Films that contain oxygen: minimum direct gap and electron affinity

Using CP2K 2026.2 with PBE, the minimum direct gap and electron affinity were calculated for 6 films that contain oxygen. The table shows the results.

| crystal | crystal structure | film | minimum direct gap (eV) | electron affinity (eV) |
|---|---|---|---|---|
| LaScO3(001) | Pnma | 8.6 Å | 3.5 | 1.9 |
| LaTaO4(010) | Cmc2_1 | 22.5 Å | 3.5 | 2.8 |
| Na2TaNbO6(11-20) | R-3 | 8.3 Å | 2.5 | 4.0 |
| LuTiClO3(100) | C2/m | 4.8 Å | 2.6 | 4.3 |
| ZnO(10-10) | wurtzite | 5.7 Å | 1.3 | 4.6 |
| ZnHgO2(11-20) | P3m1 | 6.8 Å | 1.2 | 5.0 |

ZnHgO2(11-20) has the largest electron affinity in the table, 5.0 eV, and LaScO3(001) the smallest, 1.9 eV. In most cases, a crystal with a larger electron affinity has a smaller minimum direct gap. Against this tendency, LuTiClO3(100) has a larger electron affinity than Na2TaNbO6(11-20) (4.3 eV against 4.0 eV) and still a larger minimum direct gap (2.6 eV against 2.5 eV).